Computed lattice parameter c and shear modulus for crystals of space group C222_1

We calculated the lattice parameter c and shear modulus of 8 crystals of space group C222_1 using PBEsol as implemented in VASP. The table below collects the values.

| crystal | c (Å) | shear modulus (GPa) |
|---|---|---|
| SiO2 | 8.32 | 25 |
| SnSiO4 | 7.47 | 16 |
| SiGeO4 | 7.01 | 30 |
| NaLiAl2O4 | 6.68 | 43 |
| SiCO4 | 6.24 | 63 |
| Al3SbAsP | 5.77 | 36 |
| MgZnCdS3 | 5.59 | 22 |
| Ga2AgAsSeS | 5.54 | 25 |

There was no obvious pattern connecting the shear modulus to the lattice parameter c in this set. Among these crystals, SiCO4 had the highest shear modulus, at 63 GPa, and SnSiO4 the lowest, at 16 GPa.